This data set lists the volume per atom and band gap of 21 crystals of two elements. All values were calculated with r2SCAN+D4 in the unnamed plane-wave code.

| crystal | volume per atom (Å³) | band gap (eV) |
|---|---|---|
| Li2S (antifluorite) | 15.20 | 3.87 |
| KF (rock salt) | 18.67 | 6.95 |
| ZrC (rock salt) | 13.01 | 0.00 |
| PbSe (Cmcm) | 28.82 | 1.23 |
| CdS (rock salt) | 20.05 | 0.75 |
| Cu3N (ReO3 type) | 13.44 | 0.19 |
| Ni3Ge (Cu3Au type) | 10.92 | 0.00 |
| TaN (P-62m) | 11.30 | 0.00 |
| Ag2O (Pn-3m) | 17.71 | 0.26 |
| CuF2 (rutile) | 11.06 | 0.00 |
| PbS (rock salt) | 26.35 | 0.63 |
| AlN (rock salt) | 8.16 | 5.61 |
| CdTe (rock salt) | 27.77 | 0.00 |
| HfO2 (fluorite) | 10.73 | 4.32 |
| WSe2 (R3m) | 20.71 | 1.21 |
| ZnS (zinc blende) | 19.35 | 2.75 |
| BeI2 (Ibam) | 35.13 | 4.33 |
| CeO2 (fluorite) | 13.32 | 2.22 |
| SiC (zinc blende) | 10.27 | 1.71 |
| GaAs (zinc blende) | 22.46 | 1.06 |
| TeO2 (P2_12_12_1) | 15.36 | 3.55 |

The values of volume per atom span from 8.16 Å³ (AlN) up to 35.13 Å³ (BeI2). Sorting by volume per atom does not bring the values of band gap into any recognisable order. The mean volume per atom is 10.97 Å³ for the 3 crystals that contain nitrogen and 18.72 Å³ for those that do not.